**Results for crystals of space group Pmm2: volume per atom and density**

Runs with PBE+D3(BJ) in VASP give the volume per atom and density of 19 crystals of space group Pmm2 shown below. Mean atomic masses come from the chemical formulas, not from the calculations.

| crystal | volume per atom (Å³) | density (g/cm³) | mean atomic mass (u) |
|---|---|---|---|
| VBiAs2Br2 | 26.56 | 5.93 | 94.9 |
| InAgSeO | 24.80 | 5.32 | 79.4 |
| ZrGe2SnSe8 | 23.97 | 5.70 | 82.2 |
| SiGeP2Cl2 | 23.62 | 2.74 | 38.9 |
| TiW3Te2Se6 | 21.27 | 8.64 | 110.7 |
| Zr2BrN2Cl | 20.48 | 4.40 | 54.3 |
| NbW3Se8 | 20.10 | 8.79 | 106.3 |
| ScNbBr2N2 | 19.86 | 4.54 | 54.3 |
| CdGeBr2O2 | 19.14 | 5.45 | 62.8 |
| ZrTaW2S8 | 18.69 | 6.64 | 74.7 |
| TaW3S8 | 17.68 | 7.74 | 82.4 |
| NbWMo2S8 | 17.56 | 5.72 | 60.4 |
| Ti2ReMoS8 | 17.51 | 5.01 | 52.9 |
| TiW2MoS8 | 17.50 | 6.07 | 64.0 |
| ZnSn5O6 | 17.45 | 5.99 | 62.9 |
| Ti2BrN2F | 14.82 | 4.16 | 37.1 |
| Al2GaInN4 | 12.73 | 4.80 | 36.8 |
| ZrNbGe2O8 | 10.72 | 5.91 | 38.1 |
| B8AsPN6 | 10.62 | 2.70 | 17.3 |

Of all entries, B8AsPN6 shows the smallest volume per atom, 10.62 Å³, and VBiAs2Br2 the largest volume per atom, 26.56 Å³. Crystals with a larger volume per atom tend to have a higher mean atomic mass as well. Compare SiGeP2Cl2 with TaW3S8: the volume per atom of SiGeP2Cl2 is larger at 23.62 Å³ (against 17.68 Å³), but its mean atomic mass of 38.9 u is lower than the 82.4 u of TaW3S8. Zr2BrN2Cl and TiW2MoS8 likewise go against the tendency. The volume per atom of Zr2BrN2Cl is larger (20.48 Å³ against 17.50 Å³), while its mean atomic mass is lower (54.3 u against 64.0 u for TiW2MoS8). Crystals that contain selenium (4 in the table) average 22.54 Å³ in volume per atom, against 17.66 Å³ for the others. The volume per atom hardly separates NbW3Se8 (20.10 Å³) from ScNbBr2N2 (19.86 Å³), yet the mean atomic mass does: 106.3 u for the first, 54.3 u for the second.